Table of formation energy and minimum direct gap for crystals that contain aluminium

The values in the following table are the formation energy and minimum direct gap of 9 crystals that contain aluminium. I obtained them from PBEsol calculations carried out in GPAW.

```
crystal             formation energy (eV/atom)  minimum direct gap (eV)
Sc3Al3In2N8 (C2/m)                     -1.1072                    1.595
AlIn5N6 (P31m)                         -0.2347                    0.250
AlInCu2O4 (P2/m)                       -1.5596                    1.160
Al3GaFe2 (C2)                          -0.3048                    0.630
La2ScAlO6 (R-3)                        -3.4760                    4.430
Al4AsP3 (Cm)                           -0.5369                    1.575
TaAlFe2 (Heusler)                      -0.4804                    0.288
Al2Ga3InSb6 (Cm)                       -0.1127                    0.198
AlIn2P3 (Imm2)                         -0.3371                    1.303
```

On the whole, the formation energy is lower where the minimum direct gap is larger. The formation energy of Al4AsP3 is higher than that of AlInCu2O4 (-0.5369 eV/atom against -1.5596 eV/atom), even though Al4AsP3 has the larger minimum direct gap (1.575 eV against 1.160 eV). I find the highest formation energy for Al2Ga3InSb6 and the lowest for La2ScAlO6, at -0.1127 eV/atom and -3.4760 eV/atom respectively.